### Maximum shift of a host atom, maximum atomic spin moment and outward shift of the neighbours of point defects in crystals that contain molybdenum

The maximum shift of a host atom, maximum atomic spin moment and outward shift of the neighbours given below for 6 point defects in crystals that contain molybdenum were obtained from PBE+D3(BJ) calculations performed with GPAW 26.7.0.

```
crystal   crystal structure                                             defect  max. shift of a host atom (Å)  max. spin moment of an atom (μB)  mean outward shift of neighbours (Å)
VMoSe2S2               P3m1         S vacancy (next to 3 Mo), cell of 23 atoms                          0.032                              0.73                                   0.0
VMoTe3S                P3m1                       Mo vacancy, cell of 23 atoms                          0.107                              0.56                                  −0.1
VMoS4                 P-6m2                 Mo-on-V antisite, cell of 24 atoms                          0.039                              0.24                                   0.0
WMoO4                 P-6m2                        W vacancy, cell of 23 atoms                          0.121                              0.02                                   0.1
WMo2S6                   Cm         Mo vacancy (site 1 of 2), cell of 26 atoms                          0.093                              0.01                                   0.0
Mo4Se7S                  Pm  Se-on-Mo antisite (site 1 of 4), cell of 24 atoms                          0.200                              0.00                                   0.1
```

As a rule, though not in every case, the maximum shift of a host atom is smaller for crystals whose maximum atomic spin moment is larger. A comparison of the Mo vacancy in VMoTe3S and the Mo-on-V antisite in VMoS4 runs against this tendency. The Mo vacancy in VMoTe3S has the larger maximum atomic spin moment of the two (0.56 μB against 0.24 μB), while its maximum shift of a host atom (0.107 Å) is larger than that of the Mo-on-V antisite in VMoS4 (0.039 Å).

The mean maximum atomic spin moment is 0.51 μB for the 3 crystals that contain vanadium and 0.01 μB for those that do not. The S vacancy in VMoSe2S2 shows the largest maximum atomic spin moment of all entries, 0.73 μB. At the other end of the range lies the Se-on-Mo antisite in Mo4Se7S, with 0.00 μB.